## Volume per atom and density across a set of crystals that contain vanadium

For 13 crystals that contain vanadium I calculated the volume per atom and density with BLYP, using SIESTA. The results are in the table.

```
crystal,structure,volume per atom (Å³),density (g/cm³)
CsRbVF6,F-43m,20.470,3.455
VIr,P4/mmm,14.448,13.973
V2CuO6,C2/m,13.421,3.594
HfVO4,Cmmm,11.752,6.910
Nb5VN6,P-6,11.707,7.086
Ta2Nb3VN6,P3,11.698,9.174
Ta5VN6,P-6,11.648,12.352
NbVO4,Cmmm,11.534,4.987
Li3VO4,Pmn2_1,11.350,2.483
TiVO4,Cmmm,10.662,4.226
VN,WC type,8.998,5.993
HfV2H4,I4_1/a,8.526,7.913
VB2,P6/mmm,8.229,4.880
```

There was no clear trend between the density and the volume per atom in this set. For reference, density follows from the mean atomic mass and the volume per atom: mass in u divided by volume in Å³, then multiplied by 1.6605 for g/cm³. Of all the crystals in the table, VIr came out with the highest density, 13.973 g/cm³, while Li3VO4 came out with the lowest density, 2.483 g/cm³. I split the table into the 5 crystals that contain oxygen and the remainder. The mean density was 4.440 g/cm³ for the first group and 8.103 g/cm³ for the second.